The table lists the substitution energy, change in volume per atom and density of states near the Fermi level of 10 boron-doped crystals, calculated with r2SCAN in VASP.

\begin{tabular}{lrrrrr}
\hline
crystal & crystal structure & defect & substitution energy (eV) & change in volume (\%) & DOS within 0.4 eV of the Fermi level (states/eV per atom) \\
\hline
Hf4CN2 & I-4m2 & B-doped, cell of 35 atoms & 2.68 & 1.19 & 0.450 \\
HfTiCN & P4mm & B-doped, cell of 32 atoms & 2.62 & 0.98 & 0.222 \\
Hf3CN2 & P2/m & B-doped, cell of 24 atoms & 2.32 & 1.68 & 0.218 \\
Zr3HfCN3 & P3m1 & B-doped, cell of 32 atoms & 1.50 & 0.75 & 0.258 \\
Zr3NbC4 & R-3m & B-doped, cell of 32 atoms & 1.26 & 0.65 & 0.235 \\
Zr2HfCN2 & P-3m1 & B-doped, cell of 24 atoms & 0.98 & 1.02 & 0.259 \\
Hf2Ti2CN3 & P4/mmm & B-doped, cell of 32 atoms & 0.74 & 0.60 & 0.343 \\
TaNb5C6 & R32 & B-doped, cell of 24 atoms & 0.56 & 0.80 & 0.400 \\
TiTa3Al2C2 & P3m1 & B-doped, cell of 32 atoms & 0.30 & 0.59 & 0.307 \\
Hf2Ta2NbC5 & C2/m & B-doped, cell of 30 atoms & 0.23 & 0.57 & 0.271 \\
\hline
\end{tabular}

Where the substitution energy is higher, the change in volume per atom is mostly larger too. B-doped Zr3HfCN3 departs from this pattern relative to B-doped Zr2HfCN2. Its substitution energy is higher, 1.50 eV against 0.98 eV, while its change in volume per atom is smaller, 0.75 % against 1.02 %. B-doped Hf3CN2 has the largest change in volume per atom, 1.68 %, while B-doped Hf2Ta2NbC5 has the smallest, 0.57 %.

The energies listed are for neutral defects. The pure elements serve as the source and sink of exchanged atoms.